# Table of effective hole mass, density and volume per atom: crystals that contain selenium

The table below lists the effective hole mass, density and volume per atom of 16 crystals that contain selenium. I calculated all values with PBEsol+D3 in GPAW 26.7.0.

| crystal | hole mass (mₑ) | density (g/cm³) | volume per atom (Å³) |
|---|---|---|---|
| InSe (C2/m) | 0.24 | 6.5 | 24.887 |
| ZnCdSe2 (P3m1) | 0.21 | 5.7 | 24.327 |
| In4Se3S (P3m1) | 0.15 | 5.5 | 27.299 |
| GaInSe2 (P-3m1) | 0.13 | 5.5 | 25.870 |
| Ga3InSe4 (P3m1) | 0.15 | 5.4 | 24.616 |
| In2SeS (R3m) | 0.21 | 5.4 | 26.273 |
| KAuSeO6 (P312) | 3.24 | 5.2 | 14.534 |
| Ba4SeS3 (Pm-3m) | 0.47 | 4.7 | 32.265 |
| Ga2SeS (P6_3mc) | 0.29 | 4.6 | 22.385 |
| Ga4SeS3 (P3m1) | 0.32 | 4.3 | 21.686 |
| MgSe (rock salt) | 0.35 | 4.3 | 19.823 |
| Mg3ZnSe4 (P-43m) | 0.42 | 3.9 | 24.456 |
| MgSe (wurtzite) | 0.50 | 3.4 | 25.337 |
| Al4Se3S (P3m1) | 0.42 | 3.4 | 23.303 |
| LiSe2ClO2 (Imm2) | 0.98 | 3.1 | 20.709 |
| Al2SeS (R3m) | 0.46 | 3.1 | 22.448 |

Averaged over the 5 crystals that contain indium, the density is 5.7 g/cm³. The remaining crystals average 4.2 g/cm³. In most cases, the crystal with the higher density has the smaller effective hole mass. One counterexample is KAuSeO6 compared with Al4Se3S. Its density is higher (5.2 g/cm³ versus 3.4 g/cm³), while its effective hole mass is larger (3.24 mₑ versus 0.42 mₑ).